Below you'll find the band gaps of 14 crystals that contain lead. Everything was calculated in Quantum ESPRESSO at the rev-vdW-DF2 level. The mean atomic mass follows directly from the chemical formula, so no calculation was needed for it.

```
crystal,mean atomic mass (u),band gap (eV)
GePbAs2 (R3m),107.42,0.000
PtSnPbC (P3m1),133.25,0.000
RuPbN2 (R3m),84.07,0.000
Ge2Pb2Se3S3 (C2/m),89.28,0.000
Si4SnPbC4 (P3m1),48.63,0.000
SnPb3TeSe3 (P4mm),138.10,0.000
Pb2SO (P-4m2),115.61,0.190
Ge3PbTe4 (Pm),116.94,0.200
HgPbSeS (P3m1),129.71,0.288
SnPb3S4 (P4mm),108.57,0.370
TiPbSeC (R3m),86.51,0.424
Pb2TeSe (P2_1/m),155.24,0.563
MgPbSe2 (Cm),97.36,0.634
NbInPb2O6 (Pmm2),71.81,2.350
```

Between mean atomic mass and band gap there's no clear relation in this table.